Films with (11-20) faces: band gap, ionisation energy and electron affinity

This brief covers 13 films with (11-20) faces. The band gap, ionisation energy and electron affinity in the table come from my LDA calculations in VASP 6.6.1.

| crystal | crystal structure | film | band gap (eV) | ionisation energy (eV) | electron affinity (eV) |
|---|---|---|---|---|---|
| ScInO3(11-20) | R-3 | 10.7 Å | 2.361 | 6.90 | 4.537 |
| ScAlO3(11-20) | R-3 | 5.0 Å | 3.582 | 6.50 | 2.919 |
| GaAl3As4(11-20) | R3m | 4.0 Å | 1.733 | 5.71 | 3.981 |
| SrAgAs(11-20) | P6_3/mmc | 4.4 Å | 0.592 | 4.04 | 3.450 |
| Si(11-20) | P6_3/mmc | 5.7 Å, H-capped | 2.040 | 5.34 | 3.303 |
| Al2InBSb4(11-20) | R3m | 8.4 Å | 0.542 | 4.89 | 4.347 |
| BN(11-20) | wurtzite | 3.8 Å | 2.030 | 6.42 | 4.390 |
| Li3Sb(11-20) | P6_3/mmc | 6.8 Å | 0.843 | 4.39 | 3.550 |
| MgZnO2(11-20) | R3m | 6.4 Å | 1.947 | 5.79 | 3.844 |
| BeGeAs2(11-20) | R3m | 3.8 Å | 0.841 | 5.51 | 4.669 |
| Ge2SnTe2Se(11-20) | P3m1 | 6.2 Å | 0.288 | 4.77 | 4.481 |
| BaCa2Sb2(11-20) | P-3m1 | 5.1 Å | 1.257 | 3.88 | 2.620 |
| ScInCdO4(11-20) | R3m | 5.1 Å | 1.431 | 5.67 | 4.239 |

I find the largest band gap for ScAlO3(11-20) (3.582 eV) and the smallest for Ge2SnTe2Se(11-20) (0.288 eV). Where the ionisation energy is higher, the band gap is usually larger too.

Al2InBSb4(11-20) and BaCa2Sb2(11-20) do not fit the tendency. With 4.89 eV against 3.88 eV, Al2InBSb4(11-20) has the higher ionisation energy, while its band gap of 0.542 eV is smaller than the 1.257 eV of BaCa2Sb2(11-20). The tendency also fails for GaAl3As4(11-20) and Si(11-20). I get 5.71 eV and 5.34 eV for the ionisation energy, so GaAl3As4(11-20) has the higher ionisation energy, but I get 1.733 eV and 2.040 eV for the band gap, so its band gap is smaller. I note that ScAlO3(11-20) and BN(11-20) are close in ionisation energy, 6.50 eV versus 6.42 eV, yet far apart in band gap, 3.582 eV versus 2.030 eV. Averaged over the 3 crystals that contain scandium, the band gap is 2.458 eV, against 1.211 eV for the rest.